Calculations with AM05 in SIESTA provided the mean nearest-neighbour distance and density of 6 crystals of space group Cmmm, which are presented in the following table. The mean atomic mass is determined by the formula of each crystal and is therefore independent of the calculations.

| crystal | mean nearest-neighbour distance (Å) | mean atomic mass (u) | density (g/cm³) |
|---|---|---|---|
| ZnCd3S4 | 2.5508 | 66.4 | 5.830 |
| ZnCd3Se4 | 2.6591 | 89.8 | 6.921 |
| ZnCd3Te4 | 2.8460 | 114.1 | 7.286 |
| ZnCd3O4 | 2.2288 | 58.3 | 7.911 |
| W3O8 | 1.9107 | 61.8 | 8.988 |
| Lu2CoRu5B4 | 2.2669 | 79.8 | 10.752 |

The mean nearest-neighbour distance ranges from 1.9107 Å for W3O8 to 2.8460 Å for ZnCd3Te4. The data suggest a general tendency: where the mean nearest-neighbour distance is larger, the mean atomic mass is usually higher too.

ZnCd3S4 and Lu2CoRu5B4 go against this tendency. ZnCd3S4 has the larger mean nearest-neighbour distance of the two (2.5508 Å against 2.2669 Å). Yet its mean atomic mass is lower: 66.4 u against 79.8 u. Along the series ZnCd3O4 2.2288 Å, ZnCd3S4 2.5508 Å, ZnCd3Se4 2.6591 Å, ZnCd3Te4 2.8460 Å, in which one element moves down a group of the periodic table, the mean nearest-neighbour distance rises at each step.